The table below gives the shear modulus, lattice parameter a, Poisson's ratio and Debye temperature of 6 crystals of the Cu3Au type that contain silver. All values were obtained from PBE calculations carried out in SIESTA.

| crystal | shear modulus (GPa) | a (Å) | Poisson's ratio | elastic Debye temperature (K) |
|---|---|---|---|---|
| InAg3 | 23.1 | 4.250 | 0.374 | 195.70 |
| HfAg3 | 21.6 | 4.246 | 0.406 | 177.46 |
| Ti3Ag | 20.5 | 4.098 | 0.418 | 240.37 |
| Al3Ag | 20.7 | 4.076 | 0.383 | 276.62 |
| NiAg3 | 28.6 | 4.011 | 0.383 | 226.38 |
| AgPd3 | 42.4 | 3.988 | 0.365 | 259.98 |

InAg3 shows the largest lattice parameter a (4.250 Å) and AgPd3 the smallest (3.988 Å). The lattice parameter a broadly decreases as the Debye temperature increases across the table. This tendency is not without exceptions. InAg3 has a higher Debye temperature than HfAg3 (195.70 K against 177.46 K), yet its lattice parameter a is larger (4.250 Å against 4.246 Å).